SevenNet 0.13.0 was used to calculate elastic constant C44 and elastic constant C12 at the SevenNet-0+D3(BJ) level for 10 crystals of space group P3m1, and the table reports the values obtained.

```
crystal        C44 (GPa)  C12 (GPa)
Al4TeSeS2           6.64       16.4
In2TeSe             2.53       24.5
Bi4Sb2Te5Se        17.91       29.6
Sb2TeSe            16.82       34.9
TiSnS4              5.70       42.7
Mg2ZnCdS4          16.51       50.6
W4Te3Se5            8.76       78.8
MgZnCd2O4          20.78       86.5
YSc3Al4In4N12      86.23      138.8
LaLuY2O6           70.24      147.1
```

The highest elastic constant C12 in the table belongs to LaLuY2O6 (147.1 GPa), the lowest to Al4TeSeS2 (16.4 GPa). Crystals with a higher elastic constant C44 mostly have a higher elastic constant C12 as well. Compare Bi4Sb2Te5Se (elastic constant C44 17.91 GPa, elastic constant C12 29.6 GPa) with W4Te3Se5 (elastic constant C44 8.76 GPa, elastic constant C12 78.8 GPa). Here the crystal with the higher elastic constant C44 has the lower elastic constant C12. Mean elastic constant C12: 36.8 GPa for the 5 crystals that contain selenium, 93.1 GPa for the remaining crystals.